This table gives the minimum optical phonon frequency and formation energy for 7 crystals of space group R-3m that contain tungsten. The values come from calculations with SevenNet-l3i5, done in SevenNet.

```
crystal	min. optical phonon at Γ (cm⁻¹)	formation energy (eV/atom)
TiW2B6	64.03	-0.48
CoNiW2Si2	110.33	0.05
NiW	74.11	0.13
Ti4AlW2Sn	65.86	-0.20
ZrW3C4	27.26	-0.11
Re2W3	106.43	0.04
Nb2W3	94.40	-0.09
```

At the top of the range in minimum optical phonon frequency stands CoNiW2Si2, with 110.33 cm⁻¹. At the bottom stands ZrW3C4, with 27.26 cm⁻¹. The formation energy and the minimum optical phonon frequency tend to rise together. Where the formation energy is higher, the minimum optical phonon frequency is mostly higher too. NiW and Re2W3 go against this tendency. The formation energy of NiW is higher, 0.13 eV/atom against 0.04 eV/atom. Yet its minimum optical phonon frequency is lower, 74.11 cm⁻¹ against 106.43 cm⁻¹.